**Calculated elastic constant C12 and c-axis lattice thermal conductivity at 300 K of crystals that contain selenium**

For 7 crystals that contain selenium, the table gives the elastic constant C12 and c-axis lattice thermal conductivity at 300 K as calculated with rev-vdW-DF2 in VASP.

| crystal | structure | C12 (GPa) | c-axis lattice thermal conductivity at 300 K (W/(m K)) |
|---|---|---|---|
| MoSe2 | P6_3/mmc | 41.85 | 3.01 |
| Al2SeS | R3m | 26.74 | 2.24 |
| HfSe2 | CdI2 type | 23.34 | 2.10 |
| In2SeS | R3m | 21.63 | 1.57 |
| HfSeS | P3m1 | 25.51 | 1.19 |
| SnSe2 | CdI2 type | 27.51 | 1.19 |
| HfSnSe2S2 | P-3m1 | 28.58 | 0.89 |

The elastic constant C12 ranges from 21.63 GPa for In2SeS to 41.85 GPa for MoSe2. Between the elastic constant C12 and the c-axis lattice thermal conductivity at 300 K there is no clear relation in this data.